## Germanium vacancies and their calculated defect formation energy, maximum shift of a host atom and outward shift of the neighbours

The table lists the defect formation energy, maximum shift of a host atom and outward shift of the neighbours of 10 germanium vacancies, calculated with PBE in the unnamed plane-wave code.

```
crystal     crystal structure                                      defect  defect formation energy (eV)  max. shift of a host atom (Å)  mean outward shift of neighbours (Å)
GeSnO4                   Cmmm                Ge vacancy, cell of 23 atoms                        10.888                          0.258                                  0.16
Si3GeO8                  P2/m                Ge vacancy, cell of 71 atoms                        10.197                          0.184                                  0.04
Ge3N4                  P6_3/m                Ge vacancy, cell of 27 atoms                         8.768                          0.359                                  0.02
Si3Ge3N8                   Pm  Ge vacancy (site 2 of 3), cell of 41 atoms                         8.645                          0.204                                  0.04
Si3Ge2SnN8                 Pm  Ge vacancy (site 2 of 2), cell of 27 atoms                         8.033                          0.867                                  0.02
Ge2SiN4                    Cc  Ge vacancy (site 1 of 2), cell of 27 atoms                         7.816                          0.108                                 -0.01
Si3Ge2                   Imm2  Ge vacancy (site 4 of 4), cell of 29 atoms                         3.026                          0.330                                 -0.23
Si5GeC4                   I-4                Ge vacancy, cell of 39 atoms                         2.318                          0.333                                 -0.25
Si7Ge4Sn                   Cm  Ge vacancy (site 1 of 4), cell of 23 atoms                         1.574                          0.621                                 -0.24
SiGe2Sn                    Pm  Ge vacancy (site 1 of 6), cell of 23 atoms                         1.139                          2.379                                 -0.55
```

Of all entries, the defect formation energy is highest for the Ge vacancy in GeSnO4, at 10.888 eV, and lowest for the Ge vacancy in SiGe2Sn, at 1.139 eV. Crystals with a larger outward shift of the neighbours tend to have a higher defect formation energy as well.

The tendency does not hold for the Ge vacancy in Si3Ge3N8 and the Ge vacancy in Ge3N4. Although the Ge vacancy in Si3Ge3N8 has a larger outward shift of the neighbours (0.04 Å, against 0.02 Å for the Ge vacancy in Ge3N4), its defect formation energy of 8.645 eV is lower than the 8.768 eV of the Ge vacancy in Ge3N4. For the 4 crystals that contain nitrogen, the defect formation energy averages 8.316 eV. The remaining crystals average 4.857 eV.

All defects are neutral, and their energies refer to atoms exchanged with the pure elements.